## Table of electron affinity, ionisation energy and minimum direct gap for films that contain sodium

What follows is a table of electron affinity, ionisation energy and minimum direct gap for 11 films that contain sodium, computed with VASP 6.6.1 at the PBE level.

```
crystal           crystal structure                     film  electron affinity (eV)  ionisation energy (eV)  minimum direct gap (eV)
Na3Li3Bi2(11-20)              P-6m2                   10.4 Å                   3.142                    3.52                    0.380
NaSbO3(10-11)                   R-3                   13.5 Å                   4.519                    6.31                    1.806
NaAuTe(11-20)              P6_3/mmc                    9.4 Å                   3.188                    5.14                    2.053
Na2Se(110)                        –  10 Å, Na at the surface                   2.587                    4.60                    2.074
Na2Te(110)             antifluorite                   15.5 Å                   2.657                    4.68                    2.075
Na2S(110)              antifluorite                   11.6 Å                   2.383                    4.52                    2.297
NaLaSeO(11-20)                  R3m                    4.0 Å                   2.238                    4.83                    2.676
Na4ZrCO6(100)                    C2                   14.0 Å                   1.537                    4.42                    3.086
NaLiAl2S4(11-20)               P3m1                    3.8 Å                   2.970                    6.09                    3.119
CsNaF2(11-20)                  R-3m                    9.5 Å                   0.964                    5.40                    4.433
CsNaCl2(11-20)                 R-3m                    8.9 Å                   1.429                    5.86                    4.435
```

As a rule, though not without exceptions, the crystals whose electron affinity is larger are those whose minimum direct gap is smaller. An example that runs the other way is NaLiAl2S4(11-20), whose electron affinity of 2.970 eV is larger than the 2.383 eV of Na2S(110), while its minimum direct gap, 3.119 eV, is larger than the 2.297 eV found for Na2S(110).

The electron affinity is largest for NaSbO3(10-11), with 4.519 eV, and smallest for CsNaF2(11-20), with 0.964 eV. A close match in electron affinity does not imply a close match in minimum direct gap, as the comparison of Na3Li3Bi2(11-20) and NaAuTe(11-20) shows: their electron affinities are 3.142 eV and 3.188 eV, their minimum direct gaps 0.380 eV and 2.053 eV.